Computed volume per atom and minimum direct gap across a set of crystals of space group P3m1

Listed here are 12 crystals of space group P3m1 together with their volume per atom and minimum direct gap, which were obtained from r2SCAN calculations in VASP 6.6.1.

| crystal | volume per atom (Å³) | minimum direct gap (eV) |
|---|---|---|
| MgCd2Hg3Te6 | 35.142 | 0.245 |
| YGaBN3 | 11.638 | 2.094 |
| MgCd2Hg3S6 | 25.305 | 0.586 |
| YAgSe2 | 26.372 | 2.182 |
| MgCd2Hg3Se6 | 28.823 | 0.145 |
| Si7Ge9 | 21.505 | 0.738 |
| CdPbSe2 | 33.730 | 1.904 |
| Y3Al3Ga2N8 | 13.410 | 2.349 |
| TiSi3O8 | 18.597 | 4.830 |
| ZrHfSiO6 | 9.872 | 2.887 |
| LaAgSO | 22.077 | 0.314 |
| Ga2BAs3 | 19.744 | 0.326 |

The smallest minimum direct gap is found for MgCd2Hg3Se6 (0.145 eV), the largest minimum direct gap for TiSi3O8 (4.830 eV). In most cases, a larger volume per atom goes together with a smaller minimum direct gap.

This does not hold for YAgSe2 compared with Ga2BAs3. With a larger volume per atom, 26.372 Å³ versus 19.744 Å³, YAgSe2 nonetheless has a larger minimum direct gap, 2.182 eV versus 0.326 eV. CdPbSe2 and LaAgSO provide a further exception: with 33.730 Å³, the volume per atom of CdPbSe2 is larger than the 22.077 Å³ of LaAgSO, while the minimum direct gap of CdPbSe2, at 1.904 eV, is larger than that of LaAgSO (0.314 eV). Along the series MgCd2Hg3S6 0.586 eV, MgCd2Hg3Se6 0.145 eV, MgCd2Hg3Te6 0.245 eV, where one element moves down its group, the minimum direct gap does not change in one direction throughout. The 3 crystals that contain silicon have a mean minimum direct gap of 2.818 eV, compared with 1.127 eV for the rest.